## Calculated Debye temperature, formation energy and minimum optical phonon frequency of crystals of space group P3m1 that contain selenium

The following table reports calculated Debye temperature, formation energy and minimum optical phonon frequency for 11 crystals of space group P3m1 that contain selenium. The calculations were made with PET-MAD-S 1.6, and UPET was used throughout.

\begin{tabular}{lrrr}
\hline
crystal & elastic Debye temperature (K) & formation energy (eV/atom) & min. optical phonon at Γ (cm⁻¹) \\
\hline
Zn3TeSeS & 277.77 & -0.78 & 47.57 \\
Mg2Zn2TeSe3 & 243.12 & -1.03 & 36.20 \\
GaCuTeSe & 235.24 & -0.40 & 46.76 \\
ZnCdSe2 & 220.02 & -0.79 & 43.79 \\
Zn3CdTe2Se2 & 216.97 & -0.66 & 29.08 \\
MgCd3Se2S2 & 215.07 & -0.99 & 30.62 \\
Mg3Te2Se & 213.87 & -1.19 & 36.14 \\
Cd3TeSeS & 183.63 & -0.69 & 29.98 \\
Mg2Hg4Se3S3 & 175.13 & -0.65 & 18.29 \\
Hg3TeSeS & 140.27 & -0.20 & 17.52 \\
Cd5HgTe4Se2 & 139.90 & -0.56 & 10.68 \\
\hline
\end{tabular}

- Of the crystals in the table, Zn3TeSeS has the highest minimum optical phonon frequency, at 47.57 cm⁻¹, and Cd5HgTe4Se2 the lowest, at 10.68 cm⁻¹.
- A tendency is apparent: the Debye temperature is mostly higher in those crystals where the minimum optical phonon frequency is higher.
- The tendency does not hold for Mg3Te2Se and Zn3CdTe2Se2. With a minimum optical phonon frequency of 36.14 cm⁻¹, Mg3Te2Se lies above Zn3CdTe2Se2 at 29.08 cm⁻¹, yet the Debye temperature of Mg3Te2Se is lower, with 213.87 K against 216.97 K.